**Calculated volume per atom and band gap of crystals of space group I-4m2**

The table lists the volume per atom and band gap of 8 crystals of space group I-4m2, calculated with AM05 in SIESTA.

```
crystal   volume per atom (Å³)  band gap (eV)
Hf4CN                     15.7           0.00
B3Sb2As                   16.7           0.80
CuAg2Sn                   16.8           0.00
Al2B3Sb5                  22.3           0.25
ZrHfS4                    23.0           0.18
Ga3Sb2As                  27.2           0.00
Al3Sb2As                  27.4           0.97
In3Sb2As                  33.2           0.00
```

In the table, Hf4CN has the smallest volume per atom, 15.7 Å³, and In3Sb2As the largest, 33.2 Å³. No systematic dependence of the band gap on the volume per atom is apparent. Crystals that contain antimony, 5 in total, average 25.4 Å³ in volume per atom. The remaining crystals average 18.5 Å³. B3Sb2As and CuAg2Sn are close in volume per atom, at 16.7 Å³ and 16.8 Å³, yet their band gap differs markedly, 0.80 eV for B3Sb2As and 0.00 eV for CuAg2Sn. In the series B3Sb2As 16.7 Å³, Al3Sb2As 27.4 Å³, Ga3Sb2As 27.2 Å³, In3Sb2As 33.2 Å³, one element moves down its group, but the volume per atom does not change in one direction throughout.